## Table: density, shear modulus, elastic constant C13 and elastic constant C33 of crystals that contain molybdenum

Below are density, shear modulus, elastic constant C13 and elastic constant C33 of 10 crystals that contain molybdenum. All values come from PET-MAD-S 1.6+D3(BJ) calculations run in UPET.

```
crystal     structure  density (g/cm³)  shear modulus (GPa)  C13 (GPa)  C33 (GPa)
WMoO4           P-3m1            8.194                59.22       1.54       43.8
MoTeSe          P-6m2            7.313                29.27      11.24       39.0
MoAsBr            R3m            6.761                26.13      21.71       64.8
MoSeS             R3m            5.979                37.16       8.04       39.3
MoPBr          P6_3mc            5.916                32.68      16.10       68.6
MoS2              R3m            4.973                40.71       7.65       50.4
Na2ZrMoO6          R3            4.581                57.85      79.68      186.6
NaLiZrMoO6         R3            4.513                50.88      55.72      180.5
Na2TiMoO6          R3            4.272                25.79      58.75      187.2
NaLiTiMoO6         R3            4.186                36.69      49.95      194.7
```

Crystals with a higher density mostly have a lower elastic constant C33. The comparison between WMoO4 and MoTeSe breaks the pattern. The density is 8.194 g/cm³ for WMoO4 and 7.313 g/cm³ for MoTeSe, but the elastic constant C33 of WMoO4, 43.8 GPa, is higher than the 39.0 GPa found for MoTeSe. The density ranges from 4.186 g/cm³ for NaLiTiMoO6 to 8.194 g/cm³ for WMoO4.